### Calculated lattice parameter a, formation energy and density for crystals of space group P3_121

We calculate the lattice parameter a, formation energy and density of 10 crystals of space group P3_121 with PBEsol in GPAW 26.7.0 and collect the values in the table below. The formula alone fixes the mean atomic mass, so it is not a calculated result.

| crystal | mean atomic mass (u) | a (Å) | formation energy (eV/atom) | density (g/cm³) |
|---|---|---|---|---|
| CdTe | 120.00 | 4.513 | −0.30 | 6.6 |
| SnO2 | 50.24 | 5.236 | −1.37 | 5.1 |
| GeO2 | 34.88 | 4.980 | −1.63 | 4.2 |
| HgTe | 164.09 | 4.506 | −0.08 | 9.1 |
| TiO2 | 26.62 | 5.714 | −2.98 | 2.2 |
| CO2 | 14.67 | 4.022 | −0.88 | 3.4 |
| SiO2 | 20.03 | 4.951 | −2.77 | 2.6 |
| B2O3 | 13.92 | 4.346 | −2.42 | 2.5 |
| AlNO4 | 17.50 | 4.412 | −1.07 | 3.0 |
| HgSe | 139.78 | 4.246 | −0.14 | 9.2 |

Of all entries, HgTe reaches the highest formation energy (−0.08 eV/atom), while TiO2 stays at the lowest (−2.98 eV/atom). A higher formation energy tends to go with a higher density. CO2 breaks the pattern relative to SnO2. Its formation energy is higher (−0.88 eV/atom against −1.37 eV/atom), and still its density is lower (3.4 g/cm³ against 5.1 g/cm³).